# Calculated band gap, electron affinity and ionisation energy of films that contain oxygen

Below are 7 films that contain oxygen with their band gap, electron affinity and ionisation energy. All values are calculated, with HSE03 in the unnamed plane-wave code. I had relaxed the crystal structures with PBE before these calculations.

| crystal | crystal structure | film | band gap (eV) | electron affinity (eV) | ionisation energy (eV) |
|---|---|---|---|---|---|
| V2Tl4O7(10-10) | P-3m1 | 15.8 Å | 3.361 | 2.777 | 6.14 |
| SrTiO3(100) | I4/mcm | 8.3 Å | 3.644 | 3.293 | 6.94 |
| Sr2ZrSnO6(100) | P4/mbm | 8.7 Å | 3.463 | 3.339 | 6.80 |
| TiNiO3(10-11) | R-3 | 8.4 Å | 3.299 | 3.686 | 6.99 |
| ZnAlInO4(11-20) | R3m | 6.6 Å | 2.980 | 4.071 | 7.05 |
| CO2(101) | P4_12_12 | 9.9 Å | 6.367 | 4.244 | 10.61 |
| TiWO5(100) | Pmn2_1 | 5.7 Å | 2.894 | 5.107 | 8.00 |

The ionisation energy tends to grow with the electron affinity, with some exceptions. One deviation concerns Sr2ZrSnO6(100) and SrTiO3(100): with 3.339 eV against 3.293 eV, Sr2ZrSnO6(100) has the larger electron affinity, yet its ionisation energy, 6.80 eV, is lower than the 6.94 eV of SrTiO3(100). The electron affinity of TiWO5(100), 5.107 eV, is the largest in the table, and that of V2Tl4O7(10-10), 2.777 eV, is the smallest.